# Mean nearest-neighbour distance, elastic constant C11 and density of crystals of two elements

What follows are calculated mean nearest-neighbour distance, elastic constant C11 and density for 6 crystals of two elements. I did the calculations in VASP at the rVV10 level.

| crystal | mean nearest-neighbour distance (Å) | C11 (GPa) | density (g/cm³) |
|---|---|---|---|
| BN (R3m) | 1.45 | 872 | 2.29 |
| TiC (rock salt) | 2.18 | 500 | 4.80 |
| HfC (rock salt) | 2.34 | 495 | 12.36 |
| ZrC (rock salt) | 2.37 | 445 | 6.43 |
| SnSe2 (CdI2 type) | 2.79 | 91 | 5.64 |
| La3In (Cu3Au type) | 3.62 | 57 | 6.60 |

The ranking by elastic constant C11 is the ranking by mean nearest-neighbour distance turned upside down, for every crystal in the table. For the series TiC 500 GPa, ZrC 445 GPa, HfC 495 GPa, the elastic constant C11 changes direction along the group.